Here are 9 manganese-doped crystals. The columns show substitution energy, density of states near the Fermi level and maximum atomic spin moment. These are calculated values. The method is PBE, and the program is GPAW 26.7.0.

| crystal | crystal structure | defect | substitution energy (eV) | DOS within 0.4 eV of the Fermi level (states/eV per atom) | max. spin moment of an atom (μB) |
|---|---|---|---|---|---|
| Si | I4_1/amd | Mn-doped, cell of 32 atoms | 0.34 | 0.38 | 2.6 |
| VB2 | P6/mmm | Mn-doped, cell of 24 atoms | 1.71 | 0.45 | 1.8 |
| Mo | bcc | Mn-doped, cell of 32 atoms | 0.41 | 0.69 | 2.5 |
| HfC | rock salt | Mn-doped, cell of 32 atoms | 3.69 | 0.15 | 2.6 |
| ZrTa4C5 | R-3m | Mn-doped, cell of 40 atoms | 3.56 | 0.32 | 2.5 |
| AlNi | CsCl type | Mn-doped, cell of 32 atoms | 1.09 | 0.48 | 3.3 |
| Ti3NbSi8 | Cm | Mn-doped, cell of 24 atoms | 1.90 | 0.39 | 1.9 |
| AlAgRhRu | F-43m | Mn-doped, cell of 32 atoms | -0.71 | 1.01 | 3.6 |
| CuS2 | Pa-3 | Mn-doped, cell of 24 atoms | -1.08 | 0.53 | 2.2 |

Mn-doped AlAgRhRu has the highest density of states near the Fermi level in the table, at 1.01 states/eV per atom. Mn-doped HfC has the lowest, at 0.15 states/eV per atom. The substitution energy and the density of states near the Fermi level tend to move in opposite directions. A higher substitution energy usually comes with a lower density of states near the Fermi level. Not every pair fits. Mn-doped VB2 has the higher substitution energy, 1.71 eV compared with 0.34 eV for Mn-doped Si. Its density of states near the Fermi level, 0.45 states/eV per atom, is higher than the 0.38 states/eV per atom of Mn-doped Si. Defects are treated as neutral. Any atom added or removed is exchanged with its pure element.